Films with (110) faces compared by minimum direct gap, electron affinity and mean nearest-neighbour distance

This covers 10 films with (110) faces. The minimum direct gap, electron affinity and mean nearest-neighbour distance in the table were all obtained from r2SCAN calculations in the unnamed code.

\begin{tabular}{lrrrrr}
\hline
crystal & crystal structure & film & minimum direct gap (eV) & electron affinity (eV) & mean nearest-neighbour distance (Å) \\
\hline
SnSeS(110) & Imma & 8.1 Å & 1.0 & 5.05 & 2.561 \\
GaAlSb2(110) & I-42d & 13.0 Å & 1.3 & 4.00 & 2.650 \\
Sr2ZnAsP(110) & Cmc2\_1 & 4.1 Å & 1.4 & 1.82 & 2.577 \\
MgHgTe2(110) & I-42d & 11.4 Å & 1.7 & 3.86 & 2.772 \\
SnO2(110) & Pbcn & 7.3 Å & 2.0 & 5.59 & 1.998 \\
BSbO4(110) & I4\_1/amd & 6.7 Å & 2.1 & 6.36 & 1.591 \\
SiS2(110) & I-42d & 13.6 Å & 2.9 & 4.21 & 2.096 \\
TiO2(110) & Pbcn & 10.5 Å & 3.1 & 4.57 & 1.848 \\
AlAgSe2(110) & I-42d & 4.3 Å & 3.3 & 3.38 & 2.391 \\
SrCl2(110) & fluorite & 17.1 Å & 5.3 & 1.12 & 2.974 \\
\hline
\end{tabular}

BSbO4(110) has the largest electron affinity in the table (6.36 eV), and SrCl2(110) has the smallest electron affinity (1.12 eV). Crystals with a larger electron affinity mostly have a smaller mean nearest-neighbour distance, though not in every case. SnSeS(110) doesn't fit that tendency. Its electron affinity is larger than that of SiS2(110) (5.05 eV against 4.21 eV), yet its mean nearest-neighbour distance is larger (2.561 Å against 2.096 Å). Averaged over the 3 crystals that contain oxygen, the electron affinity is 5.51 eV, compared with 3.35 eV for the others.